## Data set of crystals of space group Cm that contain selenium with density and volume per atom

In this table, 12 crystals of space group Cm that contain selenium appear with their density and volume per atom. None of the numbers were measured. All were calculated with MACE-MPA-0 in MACE.

| crystal | density (g/cm³) | volume per atom (Å³) |
|---|---|---|
| Mg4ZnHg3Te6Se2 | 5.28 | 33.172 |
| Zn4Se3S | 4.81 | 22.900 |
| Pt2Pb3SeS4 | 8.60 | 23.537 |
| ZnCdSe2 | 5.19 | 26.855 |
| Zn3TeSeS | 4.96 | 24.267 |
| Zn5SeS4 | 4.25 | 20.875 |
| TaNbSe5 | 4.66 | 34.040 |
| In4Se2SI | 5.03 | 32.047 |
| SnPb3TeSe3 | 7.25 | 31.623 |
| BeCd4Te3Se2 | 5.38 | 30.832 |
| Zn4Cd2Te2SeS3 | 4.92 | 25.796 |
| Mg4Se3S | 2.90 | 26.227 |

At the top end of the volume per atom range stands TaNbSe5 with 34.040 Å³. The bottom end is Zn5SeS4 with 20.875 Å³. Sorting the entries by volume per atom does not put them in any recognisable order of density. All densities here follow from the mean atomic mass divided by the volume per atom. Taking the mass in u and the volume in Å³, the factor 1.6605 converts the result to g/cm³. Calculations of this kind do not show whether all of these crystals can be made. Some of them exist only on paper.